**Computed mean nearest-neighbour distance and density of crystals of space group I4/mmm**

What you see in the table are the mean nearest-neighbour distance and density of 18 crystals of space group I4/mmm, calculated with EAM using LAMMPS 22 Jul 2025. The mean atomic mass is just the formula's atomic masses averaged, so it is not an output of the calculations.

| crystal | mean nearest-neighbour distance (Å) | density (g/cm³) | mean atomic mass (u) |
|---|---|---|---|
| CuPd3 | 2.7107 | 11.3 | 95.70 |
| WMo8 | 2.7282 | 11.2 | 105.72 |
| Al10CuPt4 | 2.5377 | 7.3 | 74.25 |
| Co2Pd | 2.5396 | 9.9 | 74.76 |
| CuPd2 | 2.6627 | 11.0 | 92.13 |
| Cu4Ag3 | 2.6369 | 9.4 | 82.54 |
| AuPt3 | 2.7894 | 21.0 | 195.55 |
| FeNi4Pt3 | 2.5522 | 15.2 | 109.48 |
| Ni3Cu4 | 2.5206 | 8.8 | 61.47 |
| CuPt3 | 2.6968 | 19.3 | 162.20 |
| Al3Cu4 | 2.6004 | 5.8 | 47.88 |
| Fe4Ni | 2.4455 | 8.2 | 56.41 |
| ZrPt8 | 2.7620 | 19.1 | 183.54 |
| AgPt3 | 2.7699 | 19.1 | 173.28 |
| Cu3Pd | 2.6138 | 9.7 | 74.26 |
| CoCu2Ag | 2.6492 | 9.2 | 73.47 |
| Ta2W | 2.8033 | 17.6 | 181.91 |
| CoPt2 | 2.6120 | 18.3 | 149.70 |

- Roughly speaking, the crystals that have the larger mean nearest-neighbour distance are also the ones with the higher mean atomic mass, though there are exceptions.
- Not every pair fits. For CoCu2Ag the mean nearest-neighbour distance is 2.6492 Å and for FeNi4Pt3 it is 2.5522 Å, so CoCu2Ag is ahead there. Its mean atomic mass, however, is lower: 73.47 u for CoCu2Ag, 109.48 u for FeNi4Pt3.
- Of all the crystals here, Ta2W has the largest mean nearest-neighbour distance, at 2.8033 Å, and Fe4Ni has the smallest, at 2.4455 Å.